## Crystals with the Heusler structure that contain nickel: density and maximum zone-centre phonon frequency without LO shift

Below are the density and maximum zone-centre phonon frequency without LO shift for 8 crystals with the Heusler structure that contain nickel. All values were calculated with PBE using CP2K.

```
crystal  density (g/cm³)  max. phonon at Γ, no LO shift (cm⁻¹)
NbNiMo2             9.38                                   226
Ni2AgSn             9.41                                   190
Ni2OsSi            11.57                                   216
AlNi2W             10.57                                   298
AlGaNi2             7.22                                   292
TiAlNi2             6.22                                   314
Hf2NiRu            12.89                                   160
AlNi2Mo             7.73                                   296
```

TiAlNi2 has the highest maximum zone-centre phonon frequency without LO shift in the table, 314 cm⁻¹, and Hf2NiRu the lowest, 160 cm⁻¹. In most cases, a crystal with a higher density has a lower maximum zone-centre phonon frequency without LO shift. Compare AlNi2W with NbNiMo2. The density of AlNi2W is higher (10.57 g/cm³ against 9.38 g/cm³), while its maximum zone-centre phonon frequency without LO shift is higher (298 cm⁻¹ against 226 cm⁻¹). The 4 crystals that contain aluminium have a mean maximum zone-centre phonon frequency without LO shift of 300 cm⁻¹. For the others, the mean is 198 cm⁻¹.